### Results for point defects in crystals that contain aluminium: change in volume per atom and distance to the site's neighbours

The table lists 10 point defects in crystals that contain aluminium with their change in volume per atom and distance to the site's neighbours, all calculated with SevenNet-l3i5+D3(BJ) in SevenNet 0.13.0.

| crystal | crystal structure | defect | change in volume (%) | mean distance to neighbours (Å) |
|---|---|---|---|---|
| ScAlN2 | P3m1 | 16.7% Si | −0.1 | 1.91 |
| AlGaO3 | Cm | 5.56% N | 0.3 | 1.92 |
| Al2O3 | C2/m | Ga-doped, cell of 30 atoms | 1.3 | 2.00 |
| Al2PN | Cm | C-doped, cell of 36 atoms | −3.1 | 2.02 |
| ScAlO3 | R32 | 16.7% F | 3.0 | 2.03 |
| ScAlGaInO6 | R3 | Hg-doped, cell of 40 atoms | 3.9 | 2.28 |
| LiAlO2 | P4_12_12 | 12.5% Cd | 4.4 | 2.29 |
| Al2Ga3InN6 | P3m1 | Ge-doped, cell of 36 atoms | 3.5 | 2.43 |
| Al4AsP3 | Amm2 | Sn-doped, cell of 48 atoms | 1.7 | 2.61 |
| AlSb | I-4m2 | 25% Sn, −1.5% biaxial strain in the (001) plane | 4.8 | 2.88 |

The change in volume per atom is largest for AlSb with 25% Sn (4.8 %) and smallest for C-doped Al2PN (−3.1 %). Sorting by distance to the site's neighbours roughly sorts by change in volume per atom as well, in the same direction. Sn-doped Al4AsP3 and Hg-doped ScAlGaInO6 go the other way. Although the distance to the site's neighbours of Sn-doped Al4AsP3 is larger (2.61 Å versus 2.28 Å), its change in volume per atom of 1.7 % is smaller than the 3.9 % found for Hg-doped ScAlGaInO6. Compare Ga-doped Al2O3 and C-doped Al2PN. Their distances to the site's neighbours nearly match (2.00 Å against 2.02 Å), while their changes in volume per atom are clearly apart (1.3 % against −3.1 %). Split by whether they contain nitrogen, the crystals give mean changes in volume per atom of 0.1 % (the 3 that do) and 2.8 % (the rest).